**Calculated values for crystals that contain silicon: density and volume per atom**

Here we turn to 7 crystals that contain silicon. Their density and volume per atom, as listed in the table, come from calculations with PBE performed in VASP. The mean atomic mass is not a calculated result. It follows directly from the chemical formula. Calculated with PBE, volumes are usually slightly above the measured values and densities slightly below them.

| crystal | structure | mean atomic mass (u) | density (g/cm³) | volume per atom (Å³) |
|---|---|---|---|---|
| Pt3RuSi3Ge | Pm | 105.4 | 11.44 | 15.30 |
| VW2Si5Ge | I4mm | 70.2 | 8.50 | 13.71 |
| ZrHfTi2Si8 | Cm | 49.2 | 5.27 | 15.48 |
| SiGe4C3 | P3m1 | 44.3 | 4.96 | 14.83 |
| CoNi2RuSi8 | P2/m | 41.8 | 5.08 | 13.67 |
| CoNiSi4 | I4_1/amd | 38.3 | 4.90 | 12.98 |
| Si3GeO8 | C2/m | 23.7 | 4.67 | 8.45 |

Within this set, ZrHfTi2Si8 shows the largest volume per atom and Si3GeO8 the smallest. Where the mean atomic mass is higher, the volume per atom is usually larger too. Counter to this trend, the mean atomic mass of Pt3RuSi3Ge (105.4 u) is higher than that of ZrHfTi2Si8 (49.2 u), and yet the volume per atom of Pt3RuSi3Ge (15.30 Å³) is smaller than that of ZrHfTi2Si8 (15.48 Å³).